Here are 18 point defects in crystals that contain gallium. For each one we give the maximum shift of a host atom and outward shift of the neighbours, calculated with PBE in Quantum ESPRESSO.

```
crystal     crystal structure                                                       defect  max. shift of a host atom (Å)  mean outward shift of neighbours (Å)
AlGaIn4P6                  Pm   Al-on-P antisite (next to 1 Ga and 3 In), cell of 24 atoms                          0.160                                  0.09
Al3GaAs3P                 R3m  Al-on-As antisite (next to 3 Al and 1 Ga), cell of 32 atoms                          0.098                                  0.07
GaAlP2                  P-4m2                           P-on-Al antisite, cell of 32 atoms                          0.052                                  0.05
Al2GaInO6                  R3            Ga-on-Al antisite (site 2 of 2), cell of 40 atoms                          0.071                                  0.06
GaIn2BiO6                  R3                   In vacancy (site 1 of 2), cell of 29 atoms                          0.585                                  0.19
GaPb3                P6_3/mmc                                 Ga vacancy, cell of 23 atoms                          0.066                                  0.01
Ga3InN4                    Pm                   Ga vacancy (site 3 of 3), cell of 31 atoms                          0.305                                  0.26
GaIn3As4                P-43m                          In-on-As antisite, cell of 32 atoms                          0.145                                  0.12
Sc2AlGaO6                  R3            Al-on-Sc antisite (site 1 of 2), cell of 40 atoms                          0.152                                 -0.12
GaIn3N4                  P3m1                   In vacancy (site 1 of 3), cell of 31 atoms                          0.199                                  0.17
AlGa2As2P                P3m1  Al-on-As antisite (next to 3 Al and 1 Ga), cell of 24 atoms                          0.097                                  0.07
TiTaGaO6               P4_2nm                          Ga-on-Ti antisite, cell of 36 atoms                          0.056                                  0.03
YGa2BiO6                   R3                   Ga vacancy (site 1 of 2), cell of 29 atoms                          0.406                                  0.24
GaN                  wurtzite                                  N vacancy, cell of 35 atoms                          0.052                                 -0.05
Al5GaIn2N8               P3m1                    N vacancy (site 8 of 8), cell of 47 atoms                          0.313                                  0.10
YScGaN3                  P3m1                           Y-on-Ga antisite, cell of 24 atoms                          0.099                                  0.08
Al2GaN3                P6_3mc          N vacancy (next to 1 Al and 3 Ga), cell of 47 atoms                          0.090                                 -0.07
Ga4As3N                 P-43m                          As-on-Ga antisite, cell of 32 atoms                          0.496                                  0.50
```

- The As-on-Ga antisite in Ga4As3N has the largest outward shift of the neighbours in the table, at 0.50 Å. The Al-on-Sc antisite in Sc2AlGaO6 has the smallest outward shift of the neighbours, at -0.12 Å.
- In most cases a larger maximum shift of a host atom goes with a larger outward shift of the neighbours.
- The Al-on-Sc antisite in Sc2AlGaO6 and the Ga-on-Al antisite in Al2GaInO6 break the pattern. The Al-on-Sc antisite in Sc2AlGaO6 has the larger maximum shift of a host atom, at 0.152 Å against 0.071 Å. Its outward shift of the neighbours, -0.12 Å, is smaller than the 0.06 Å of the Ga-on-Al antisite in Al2GaInO6.
- The 8 crystals that contain aluminium have a mean outward shift of the neighbours of 0.03 Å. For the others the mean is 0.15 Å.